We calculated the mean nearest-neighbour distance, surface energy and work function of 16 films that contain yttrium with PBE, using VASP, and collected the results in the table.

```json
[
  {"crystal": "YSc2In2N5(100)", "crystal structure": "C2/m", "film": "9.5 Å", "mean nearest-neighbour distance (Å)": 2.20, "surface energy (J/m²)": 2.0, "work function (eV)": 5.0},
  {"crystal": "YIn2N3(001)", "crystal structure": "Immm", "film": "10.0 Å", "mean nearest-neighbour distance (Å)": 2.28, "surface energy (J/m²)": 1.9, "work function (eV)": 4.9},
  {"crystal": "YCo2B2(101)", "crystal structure": "I4/mmm", "film": "10.0 Å", "mean nearest-neighbour distance (Å)": 2.13, "surface energy (J/m²)": 2.5, "work function (eV)": 4.8},
  {"crystal": "YFeAsS(100)", "crystal structure": "P4/nmm", "film": "8.9 Å", "mean nearest-neighbour distance (Å)": 2.47, "surface energy (J/m²)": 0.4, "work function (eV)": 4.5},
  {"crystal": "YGa2(11-20)", "crystal structure": "P6/mmm", "film": "8.5 Å", "mean nearest-neighbour distance (Å)": 2.72, "surface energy (J/m²)": 1.2, "work function (eV)": 4.3},
  {"crystal": "YAlSi(110)", "crystal structure": "Cmcm", "film": "14.9 Å", "mean nearest-neighbour distance (Å)": 2.73, "surface energy (J/m²)": 1.4, "work function (eV)": 4.0},
  {"crystal": "YZn4Au(11-20)", "crystal structure": "P6/mmm", "film": "8.8 Å", "mean nearest-neighbour distance (Å)": 2.70, "surface energy (J/m²)": 1.0, "work function (eV)": 3.9},
  {"crystal": "LiYAlSi2(100)", "crystal structure": "Imm2", "film": "6.0 Å", "mean nearest-neighbour distance (Å)": 2.62, "surface energy (J/m²)": 1.0, "work function (eV)": 3.8},
  {"crystal": "YBi(001)", "crystal structure": "rock salt", "film": "9.5 Å", "mean nearest-neighbour distance (Å)": 3.11, "surface energy (J/m²)": 0.5, "work function (eV)": 3.8},
  {"crystal": "LaYSb2(11-20)", "crystal structure": "R-3m", "film": "9.0 Å", "mean nearest-neighbour distance (Å)": 3.07, "surface energy (J/m²)": 0.9, "work function (eV)": 3.7},
  {"crystal": "YTlGe(010)", "crystal structure": "Cmcm", "film": "5.2 Å", "mean nearest-neighbour distance (Å)": 3.04, "surface energy (J/m²)": 0.9, "work function (eV)": 3.7},
  {"crystal": "YSc2N3(10-10)", "crystal structure": "P-3m1", "film": "11.4 Å", "mean nearest-neighbour distance (Å)": 2.15, "surface energy (J/m²)": 2.8, "work function (eV)": 3.6},
  {"crystal": "Y3Al2(100)", "crystal structure": "P4_2/mnm", "film": "8.2 Å", "mean nearest-neighbour distance (Å)": 2.99, "surface energy (J/m²)": 1.2, "work function (eV)": 3.3},
  {"crystal": "YPdGe(110)", "crystal structure": "half-Heusler", "film": "4.5 Å", "mean nearest-neighbour distance (Å)": 2.61, "surface energy (J/m²)": 1.0, "work function (eV)": 3.1},
  {"crystal": "Y2Sc3N5(100)", "crystal structure": "C2/m", "film": "9.5 Å", "mean nearest-neighbour distance (Å)": 2.11, "surface energy (J/m²)": 2.8, "work function (eV)": 3.0},
  {"crystal": "YS(001)", "crystal structure": "rock salt", "film": "13.8 Å", "mean nearest-neighbour distance (Å)": 2.72, "surface energy (J/m²)": 0.5, "work function (eV)": 2.5}
]
```

Take the 3 crystals that contain scandium. Their mean surface energy is 2.5 J/m², against 1.1 J/m² for the others. There is a clear tendency in the table. Crystals whose surface energy is higher usually have a mean nearest-neighbour distance that is smaller. Not every pair follows this. For Y3Al2(100) and YFeAsS(100) the surface energy is 1.2 J/m² and 0.4 J/m², and the mean nearest-neighbour distance is 2.99 Å and 2.47 Å, so Y3Al2(100) has the higher surface energy but the larger mean nearest-neighbour distance. YAlSi(110) and LiYAlSi2(100) also break the trend. Of the two, YAlSi(110) has the higher surface energy, 1.4 J/m² compared with 1.0 J/m², yet its mean nearest-neighbour distance, 2.73 Å, is larger than that of LiYAlSi2(100), 2.62 Å.